**Point defects in crystals that contain germanium: maximum atomic spin moment and maximum gap near the Fermi level**

This table covers 11 point defects in crystals that contain germanium. For each crystal it gives maximum atomic spin moment and maximum gap near the Fermi level. The values come from LAK calculations run in VASP. The crystal structures were relaxed beforehand with PBEsol.

```
crystal,crystal structure,defect,max. spin moment of an atom (μB),max. gap near the Fermi level (eV)
CrGeTe3,–,"Sb-doped, sheet, cell of 30 atoms",3.198,0.3
Si2Ge3SnN8,Pm,"Ge vacancy (site 2 of 3), cell of 27 atoms",0.714,1.1
Si3Ge3N8,R3,"O-doped, cell of 28 atoms",0.362,1.6
GeSnO4,Cmmm,"Ge vacancy, cell of 23 atoms",0.525,2.3
Si5GeN8,I-4,"C-doped, cell of 28 atoms",0.405,2.3
In2Ge2O7,Fd-3m,"Mg-doped, cell of 44 atoms",0.082,2.4
TiGeO4,Cmmm,"Ti vacancy, cell of 23 atoms",0.645,2.5
SiGeN2O,Cm,"Si vacancy, −2.25% biaxial strain in the (100) plane, cell of 29 atoms",0.760,2.5
Si3GeO8,P-4,"Si vacancy (site 2 of 2), cell of 23 atoms",0.757,2.8
Si2GeN4,Cc,"Ge vacancy, cell of 27 atoms",0.564,2.8
ZrHfGe2O8,I-4m2,"Al-doped, cell of 36 atoms",0.156,5.1
```

In this table, the maximum gap near the Fermi level and the maximum atomic spin moment show no clear relation. Of the crystals in the table, 6 contain oxygen. Their mean maximum gap near the Fermi level is 2.9 eV. For the rest the mean is 1.6 eV.